The table lists 10 crystals that contain indium with their elastic constant C44 and elastic constant C33, calculated with MACE-MPA-0+D3(BJ) in MACE 0.3.16. The mean atomic mass is not a calculated result. It follows from the formula.

| crystal | structure | C44 (GPa) | mean atomic mass (u) | C33 (GPa) |
|---|---|---|---|---|
| GaIn3Te4 | P3m1 | 8 | 115.57 | 31 |
| GaInTe2 | R3m | 14 | 109.94 | 38 |
| GaIn3Sb2As2 | P-4m2 | 31 | 100.94 | 68 |
| In4TeSe2S | R3m | 7 | 97.11 | 28 |
| Ga2In2TeSe3 | P3m1 | 12 | 91.70 | 42 |
| GaInCdSe4 | I-4 | 26 | 87.55 | 52 |
| Ga7InSe8 | P3m1 | 12 | 77.17 | 48 |
| Li4GaIn3Se8 | R3m | 11 | 67.11 | 61 |
| Ga2InBiO6 | R3 | 57 | 55.92 | 201 |
| AlInS3 | R32 | 28 | 47.60 | 147 |

Elastic constant C33: maximum for Ga2InBiO6 (201 GPa), minimum for In4TeSe2S (28 GPa). Crystals with a higher elastic constant C33 mostly have a higher elastic constant C44 as well. Against the tendency, the elastic constant C44 of Li4GaIn3Se8 is lower than that of GaInTe2 (11 GPa against 14 GPa), although Li4GaIn3Se8 has the higher elastic constant C33 (61 GPa against 38 GPa). Averaged over the 4 crystals that contain tellurium, the elastic constant C33 is 35 GPa. Over the remaining crystals it is 96 GPa.

Whether each of these crystals can actually be made is not established by such calculations, and some are known only on paper.